# Elastic constant C11, mean nearest-neighbour distance and longitudinal speed of sound across crystals that contain tin

For 17 crystals that contain tin, we calculated the elastic constant C11, mean nearest-neighbour distance and longitudinal speed of sound. The calculations used PBEsol and were carried out in the unnamed plane-wave code.

```
crystal                C11 (GPa)  mean nearest-neighbour distance (Å)  longitudinal speed of sound (km/s)
V6SnSb (Pm-3)             317.74                               2.4752                                5.95
InPd6Sn (Fm-3m)           215.26                               2.8081                                4.63
Zr5Sn3 (P6_3/mcm)         206.50                               2.8886                                5.04
Ba2ZrSnO6 (P4/mmm)        301.38                               2.2368                                6.52
Sn3PbS4 (Pm-3m)           152.22                               2.8909                                4.21
AuPdSnSb (P3m1)           136.75                               2.7524                                3.70
InNiAuSn (P3m1)           139.34                               2.6118                                3.85
V6GeSn (Pm-3)             266.78                               2.3718                                5.80
Ni3Sn2Sb (P6/mmm)         193.36                               2.6081                                4.79
ThPdSn (half-Heusler)     186.76                               2.9063                                4.10
La2SnPbO6 (R-3)           199.19                               2.1787                                4.50
Mg2SiSnO6 (R3)            349.37                               1.8814                                7.79
SnSiO4 (I4_1md)           409.66                               1.8104                                7.55
Si7Sn5 (P3m1)             106.75                               2.5083                                5.00
BaCuSn3 (I4mm)             80.38                               2.8187                                3.55
InAg6Sn (P-6m2)           137.85                               2.9108                                3.77
InNiSn (half-Heusler)     159.40                               2.6583                                4.26
```

- Crystals with a higher longitudinal speed of sound tend to have a smaller mean nearest-neighbour distance.
- Compare Zr5Sn3 with InNiAuSn. The longitudinal speed of sound is 5.04 km/s for Zr5Sn3 and 3.85 km/s for InNiAuSn. The mean nearest-neighbour distance is 2.8886 Å for Zr5Sn3 and 2.6118 Å for InNiAuSn. So Zr5Sn3 has the higher longitudinal speed of sound but the larger mean nearest-neighbour distance.
- One more pair runs against the pattern, Sn3PbS4 and AuPdSnSb. Of the two, Sn3PbS4 has the higher longitudinal speed of sound, 4.21 km/s against 3.70 km/s. Its mean nearest-neighbour distance is still larger, at 2.8909 Å compared with 2.7524 Å for AuPdSnSb.
- InAg6Sn has the largest mean nearest-neighbour distance in the table. The smallest belongs to SnSiO4.